The following data cover 10 crystals of two elements. Their band gap and effective hole mass were calculated with LDA, using GPAW. All crystal structures were relaxed beforehand with r2SCAN+D3(BJ). Mean atomic masses are taken from the formulae and do not come from the calculations.

| crystal | structure | band gap (eV) | mean atomic mass (u) | hole mass (mₑ) |
|---|---|---|---|---|
| SO2 | Aea2 | 2.38 | 21.4 | 1.89 |
| InBr3 | C2/m | 2.22 | 88.6 | 1.51 |
| BrF3 | Cmc2_1 | 2.04 | 34.2 | 1.87 |
| As2S3 | P2_1/c | 1.72 | 49.2 | 1.08 |
| PtO2 | CdI2 type | 1.19 | 75.7 | 2.36 |
| SiP2 | Pbam | 1.08 | 30.0 | 0.64 |
| HgSe | Pnma | 0.74 | 139.8 | 0.60 |
| GeSe2 | Ibam | 0.67 | 76.9 | 1.44 |
| TeBr2 | rutile | 0.54 | 95.8 | 0.66 |
| BiCl | C2/m | 0.32 | 122.2 | 0.26 |

There is a general tendency for a larger effective hole mass to be accompanied by a larger band gap. Compare PtO2 with InBr3: the effective hole mass is 2.36 mₑ for PtO2 and 1.51 mₑ for InBr3, so larger for PtO2, whereas the band gap of PtO2, 1.19 eV, is smaller than that of InBr3, 2.22 eV.

GeSe2 and SiP2 likewise break the trend. The effective hole mass of GeSe2 is larger, at 1.44 mₑ compared with 0.64 mₑ, whereas its band gap is smaller: 0.67 eV against 1.08 eV for SiP2. Of the crystals listed, PtO2 has the largest effective hole mass (2.36 mₑ) and BiCl the smallest effective hole mass (0.26 mₑ).